This screening covers 7 crystals of space group Cm. For each crystal, the effective hole mass, density, effective electron mass and minimum direct gap were computed at the rev-vdW-DF2 level using VASP.

| crystal | hole mass (mₑ) | density (g/cm³) | electron mass (mₑ) | minimum direct gap (eV) |
|---|---|---|---|---|
| MgGeO2 | 1.81 | 4.4 | 0.84 | 2.03 |
| CaSn3O4 | 1.16 | 5.6 | 0.61 | 1.14 |
| W4Se7S | 0.88 | 9.0 | 0.52 | 1.32 |
| B3PN2 | 0.40 | 2.6 | 0.41 | 1.69 |
| Ga4TeSeS2 | 0.36 | 4.6 | 0.16 | 0.79 |
| GaIn3S4 | 0.24 | 4.4 | 0.13 | 0.67 |
| Pb4TeSe2S | 0.20 | 8.0 | 0.15 | 0.89 |

The minimum direct gap of MgGeO2 is the largest in this set, at 2.03 eV. At the other end, GaIn3S4 has a minimum direct gap of 0.67 eV. The effective electron mass generally increases with the minimum direct gap. This holds for most, though not necessarily all, of the crystals. An example against the trend is B3PN2. Its minimum direct gap of 1.69 eV exceeds the 1.14 eV of CaSn3O4. Its effective electron mass of 0.41 mₑ is nonetheless smaller than that of CaSn3O4, which is 0.61 mₑ.